**Table of formation energies for crystals of space group Cm that contain nitrogen**

Listed below are 9 crystals of space group Cm that contain nitrogen with their formation energies, as obtained from PBEsol calculations in VASP 6.6.1. The mean atomic mass is not a calculated result but follows directly from the chemical formula.

| crystal | mean atomic mass (u) | formation energy (eV/atom) |
|---|---|---|
| Zr4Hf4C3N5 | 74.1 | −1.65 |
| MoTeN3F3 | 40.3 | −0.83 |
| InB3P2N2 | 29.7 | −0.09 |
| Y3Sc4N7 | 38.9 | −1.94 |
| ZrHfN2O | 62.7 | −2.30 |
| AlB5As2N4 | 23.9 | −0.38 |
| La4B2N3O2 | 59.2 | −1.90 |
| AlB5Sb2N4 | 31.7 | −0.34 |
| AlB5P2N4 | 16.6 | −0.56 |

For most crystals in the table, a higher formation energy is accompanied by a lower mean atomic mass. Against this tendency, the mean atomic mass of Zr4Hf4C3N5 (74.1 u) is higher than that of Y3Sc4N7 (38.9 u), even though the formation energy of Zr4Hf4C3N5 (−1.65 eV/atom) is higher than that of Y3Sc4N7 (−1.94 eV/atom). A mean formation energy of −0.65 eV/atom is obtained for the 5 crystals that contain boron, compared with −1.68 eV/atom for the others.

Calculations of this kind do not show whether all of these crystals can be made. Some of them exist only on paper.